For 20 crystals that contain tantalum, we calculated the density and volume per atom with PBE in VASP 6.6.1, and the results are collected below. The mean atomic mass was worked out from the formula of each crystal, not from the calculations.

| crystal | structure | density (g/cm³) | volume per atom (Å³) | mean atomic mass (u) |
|---|---|---|---|---|
| Ta2W | I4/mmm | 17.3 | 17.5 | 181.91 |
| Ta4Rh | Pm-3m | 12.7 | 21.6 | 165.34 |
| TiTa | P4/mmm | 9.7 | 19.6 | 114.41 |
| TaBr | CsCl type | 11.8 | 18.3 | 130.43 |
| TaH4 | P-3m1 | 6.3 | 9.7 | 37.00 |
| TaAlP2SO12 | Cc | 3.5 | 13.7 | 29.05 |
| Ta3Cd | P6/mmm | 14.2 | 19.1 | 163.81 |
| Ta2GeO | R-3m | 12.9 | 14.5 | 112.63 |
| TiTa | rock salt | 9.8 | 19.3 | 114.41 |
| YTaSe3 | P6_3/mmc | 7.2 | 23.2 | 101.35 |
| TaN | wurtzite | 12.3 | 13.2 | 97.48 |
| LiTa3 | P6_3/mmc | 13.2 | 17.3 | 137.45 |
| Ta2H | F-43m | 10.7 | 18.7 | 120.97 |
| Ta2H5 | P4/mmm | 10.7 | 8.1 | 52.42 |
| Ta4H3 | I4/mmm | 15.3 | 11.3 | 103.83 |
| Ta3S4 | C2/m | 9.1 | 17.5 | 95.87 |
| TiTa7 | Cmmm | 15.0 | 18.1 | 164.31 |
| TaAl5 | P-62m | 5.3 | 16.5 | 52.64 |
| Ta2GaN3 | P6/mmm | 10.5 | 12.4 | 78.94 |
| Hf3Ta2F | P6/mmm | 10.9 | 23.3 | 152.73 |

In this set, TaAlP2SO12 has the lowest density, at 3.5 g/cm³, and Ta2W the highest density, at 17.3 g/cm³. The density and the mean atomic mass go roughly together in this table, in that a higher density usually comes with a higher mean atomic mass. Comparing Ta4H3 and Hf3Ta2F shows an exception. The density is higher for Ta4H3 (15.3 g/cm³) than for Hf3Ta2F (10.9 g/cm³). The mean atomic mass, however, is lower for Ta4H3 (103.83 u) than for Hf3Ta2F (152.73 u). Hf3Ta2F is less dense than Ta4H3 despite its heavier atoms. This is because each atom occupies more space: 23.3 Å³ against 11.3 Å³. Ta2H5 and Hf3Ta2F have almost the same density (10.7 g/cm³ and 10.9 g/cm³), but their mean atomic mass differs clearly: 52.42 u against 152.73 u.